Tabulated maximum atomic spin moment, Fermi velocity and degree of spin polarisation near the Fermi level of crystals of space group P-6m2

The table below lists the maximum atomic spin moment, Fermi velocity and degree of spin polarisation near the Fermi level of 9 crystals of space group P-6m2, as calculated with r2SCAN in VASP 6.6.1. Structural relaxation was carried out in advance with PBEsol, not with the method used for the values reported here. It should be kept in mind that the mean atomic mass follows from the composition and was not calculated.

| crystal | mean atomic mass (u) | max. spin moment of an atom (μB) | mean Fermi velocity (×10⁵ m/s) | degree of spin polarisation (%) |
|---|---|---|---|---|
| Mn2BiAs | 98 | 3.57 | 4.89 | 16.6 |
| Cr2SbTe | 88 | 3.54 | 4.81 | 44.2 |
| Al3Co | 35 | 0.83 | 4.64 | 12.9 |
| Co2NiIr | 92 | 1.98 | 3.69 | 55.6 |
| Fe2TeSe | 80 | 2.42 | 3.44 | 43.1 |
| Mn2AsN | 50 | 2.17 | 3.12 | 27.0 |
| Co3Cu | 60 | 1.82 | 3.01 | 69.8 |
| Fe3Pd | 68 | 2.86 | 2.79 | 71.2 |
| Ni3Pd | 71 | 0.82 | 2.19 | 81.6 |

The Fermi velocity ranges from 2.19 ×10⁵ m/s for Ni3Pd to 4.89 ×10⁵ m/s for Mn2BiAs. A tendency is apparent: where the Fermi velocity is higher, the degree of spin polarisation near the Fermi level is usually lower. The tendency is not followed by Cr2SbTe and Mn2AsN. Here Cr2SbTe has the higher Fermi velocity, 4.81 ×10⁵ m/s compared with 3.12 ×10⁵ m/s, while its degree of spin polarisation near the Fermi level of 44.2 % is higher than the value of 27.0 % for Mn2AsN. For Mn2BiAs and Cr2SbTe, the Fermi velocity differs only slightly (4.89 ×10⁵ m/s against 4.81 ×10⁵ m/s), whereas the degree of spin polarisation near the Fermi level differs markedly (16.6 % against 44.2 %).